## Calculated effective hole mass, mean nearest-neighbour distance and density across crystals that contain silicon

The table lists the effective hole mass, mean nearest-neighbour distance and density of 9 crystals that contain silicon, which we calculate with AM05 in SIESTA. The column for mean atomic mass follows directly from each formula and involves no calculation of the crystal.

| crystal | structure | hole mass (mₑ) | mean nearest-neighbour distance (Å) | mean atomic mass (u) | density (g/cm³) |
|---|---|---|---|---|---|
| SnSiO4 | C222_1 | 3.5 | 1.70 | 35 | 3.791 |
| SiGeSn2O8 | Pmmm | 1.8 | 1.92 | 39 | 5.967 |
| SnSiO4 | Cmmm | 1.4 | 1.85 | 35 | 5.751 |
| Zn4SiGeO8 | P3m1 | 1.3 | 1.82 | 35 | 5.295 |
| CaSiO3 | cubic perovskite | 0.9 | 1.94 | 23 | 4.188 |
| SiC | wurtzite | 0.7 | 1.89 | 20 | 3.181 |
| VCoSi | half-Heusler | 0.7 | 2.32 | 46 | 5.926 |
| Si5Ge3 | Cm | 0.2 | 2.38 | 45 | 3.484 |
| CdSiAs2 | I-42d | 0.1 | 2.45 | 73 | 4.989 |

Of all entries, SnSiO4 (C222_1) has the largest effective hole mass, at 3.5 mₑ, and CdSiAs2 has the smallest, at 0.1 mₑ. Where the effective hole mass is larger, the mean nearest-neighbour distance is usually smaller. SiGeSn2O8 and Zn4SiGeO8 run against this tendency: SiGeSn2O8 has the larger effective hole mass of the two (1.8 mₑ against 1.3 mₑ), yet its mean nearest-neighbour distance, 1.92 Å, is larger than that of Zn4SiGeO8, 1.82 Å.